This table lists the volume per atom, formation energy and maximum zone-centre phonon frequency without LO shift of 10 crystals of four elements. All values were calculated with SevenNet-l3i5 in SevenNet.

| crystal | volume per atom (Å³) | formation energy (eV/atom) | max. phonon at Γ, no LO shift (cm⁻¹) |
|---|---|---|---|
| TiRuCN (P3m1) | 10.3 | -0.39 | 624.47 |
| Al4CdSnO8 (F-43m) | 11.3 | -2.34 | 714.09 |
| FeCoNi3Pt3 (P-4m2) | 12.7 | -0.11 | 275.07 |
| LaYNb2O8 (C2) | 13.6 | -3.09 | 773.07 |
| In2SiSnO7 (Cm) | 13.8 | -1.86 | 1011.59 |
| Ag2AuAsO4 (I-42m) | 15.4 | -0.45 | 692.14 |
| AlGa2InS6 (R3) | 19.5 | -0.61 | 342.64 |
| LaCdCuPt (F-43m) | 21.1 | -0.53 | 120.25 |
| AlGaIn2As4 (P-4m2) | 26.6 | -0.32 | 336.80 |
| Zr2Pb2Se5S (Amm2) | 30.5 | -0.91 | 363.54 |

In most cases a higher maximum zone-centre phonon frequency without LO shift goes with a lower formation energy. Take TiRuCN and AlGa2InS6. The maximum zone-centre phonon frequency without LO shift of TiRuCN is higher, 624.47 cm⁻¹ against 342.64 cm⁻¹. But its formation energy is higher, -0.39 eV/atom against -0.61 eV/atom. Among the crystals that contain oxygen, 4 in all, the mean formation energy is -1.94 eV/atom. Among the others it is -0.48 eV/atom.